### Calculated effective electron mass, mean nearest-neighbour distance and minimum direct gap for crystals of four elements

Listed below are the effective electron mass, mean nearest-neighbour distance and minimum direct gap of 15 crystals of four elements, as calculated with r2SCAN in the unnamed code. Keep in mind that the mean atomic mass comes from the chemical formula, not from the calculations.

| crystal | structure | mean atomic mass (u) | electron mass (mₑ) | mean nearest-neighbour distance (Å) | minimum direct gap (eV) |
|---|---|---|---|---|---|
| Sr2HfTiO6 | Pmm2 | 50 | 1.7 | 2.09 | 3.2 |
| CsScMo2O8 | P-3m1 | 41 | 1.2 | 1.91 | 4.1 |
| BaSc2TiO6 | R32 | 37 | 1.1 | 1.98 | 2.6 |
| La2ScAl3O9 | P-3m1 | 37 | 0.9 | 2.01 | 2.6 |
| CsLiZnF4 | P4/mmm | 40 | 0.5 | 2.16 | 6.0 |
| LaGa2BiO6 | P-3m1 | 58 | 0.5 | 2.01 | 3.1 |
| SrCaHf2O6 | Cmmm | 58 | 0.5 | 2.17 | 4.3 |
| SrCaZr2O6 | Fm-3m | 41 | 0.5 | 2.24 | 3.9 |
| Sr2TiPbO6 | I4/m | 53 | 0.4 | 2.11 | 2.2 |
| Hf2GeSnO8 | Immm | 56 | 0.4 | 1.97 | 2.7 |
| Ba3HfSn2O9 | P-3m1 | 65 | 0.3 | 2.24 | 3.6 |
| ScInCdO4 | R3m | 48 | 0.3 | 2.11 | 1.7 |
| Zn2SiGeSb4 | I-4 | 90 | 0.1 | 2.61 | 0.5 |
| AlGa2As2P | Pm | 58 | 0.1 | 2.40 | 1.7 |
| Ga2Cu2Se3S | C2 | 67 | 0.1 | 2.34 | 0.7 |

The mean nearest-neighbour distance is largest for Zn2SiGeSb4 (2.61 Å) and smallest for CsScMo2O8 (1.91 Å). The mean nearest-neighbour distance and the effective electron mass tend to move in opposite directions: where the mean nearest-neighbour distance is larger, the effective electron mass is usually smaller.

This does not hold for Sr2HfTiO6 and Hf2GeSnO8. The mean nearest-neighbour distance of Sr2HfTiO6 is larger (2.09 Å against 1.97 Å), but its effective electron mass of 1.7 mₑ is larger than the 0.4 mₑ of Hf2GeSnO8. Sr2HfTiO6 and ScInCdO4 have nearly the same mean nearest-neighbour distance (2.09 Å and 2.11 Å), but clearly different values of the effective electron mass: 1.7 mₑ and 0.3 mₑ. Not all of these crystals may be possible to make, and calculations of this kind can't tell us which. Some exist only on paper.